**A computational survey of mean nearest-neighbour distance and density in crystals that contain arsenic**

This table collects MS-B86bl results for the mean nearest-neighbour distance and density of 8 crystals that contain arsenic. I performed the calculations with VASP.

| crystal | mean nearest-neighbour distance (Å) | density (g/cm³) |
|---|---|---|
| GaIn3As4 (Pm-3m) | 2.8101 | 6.68 |
| GaInAs2 (P4/mmm) | 2.7632 | 6.54 |
| InAs (wurtzite) | 2.6615 | 5.42 |
| InAs (zinc blende) | 2.6636 | 5.41 |
| AlIn3As3N (P3m1) | 2.4210 | 5.26 |
| SiSnAs2 (I-42d) | 2.5087 | 5.12 |
| ZnSiAs2 (I-42d) | 2.3992 | 4.64 |
| B2AsP (Cm) | 1.9938 | 4.14 |

Crystals with a higher density tend to have a larger mean nearest-neighbour distance as well. Compare InAs (wurtzite) and InAs (zinc blende). The density of InAs (wurtzite) is higher (5.42 g/cm³ against 5.41 g/cm³), but its mean nearest-neighbour distance is smaller (2.6615 Å against 2.6636 Å), contrary to the tendency. Averaged over the 5 crystals that contain indium, the density is 5.86 g/cm³. The remaining crystals average 4.63 g/cm³.